**Results for the volume per atom, density and formation energy of crystals that contain nickel**

Using VASP 6.6.1 and PBEsol, we determined the volume per atom, density and formation energy of 11 crystals that contain nickel. The table summarizes these results. The mean atomic mass in the table was obtained directly from the formula and not from the calculations.

```
crystal      structure  volume per atom (Å³)  density (g/cm³)  mean atomic mass (u)  formation energy (eV/atom)
Co2NiPdSn4       P-3m1                 17.30              9.1                 94.73                     -0.2578
NiCu2Ag3Sb2        R3m                 16.33              9.6                 94.11                      0.1043
CoNi2Sn2S2        C2/m                 15.51              7.3                 68.27                     -0.4459
LaNi2Cu3          Cmmm                 14.46              8.6                 74.49                     -0.2252
NiCu8Sb3         I-4m2                 13.97              9.2                 77.70                      0.0620
NiPdSiGe          P2_1                 13.93              7.9                 66.46                     -0.4843
Co2NiRuSi8      I4/mmm                 13.17              5.3                 41.86                     -0.5045
Fe2CoNi2Pt3       Fmm2                 12.62             14.4                109.16                     -0.0810
Fe5Co4Ni        P4/mmm                 10.97              8.7                 57.36                      0.0017
CeNi2B2C        I4/mmm                 10.86              7.4                 48.52                     -0.5024
LiNiO2          P4/mmm                  7.70              5.3                 24.41                     -1.2201
```

The data showed a general tendency for the mean atomic mass to be higher where the volume per atom was larger. The tendency did not hold for CoNi2Sn2S2 compared with Fe2CoNi2Pt3: with a larger volume per atom (15.51 Å³ against 12.62 Å³), CoNi2Sn2S2 had a lower mean atomic mass, 68.27 u against 109.16 u. Of the crystals listed, Co2NiPdSn4 had the largest volume per atom (17.30 Å³) and LiNiO2 the smallest (7.70 Å³).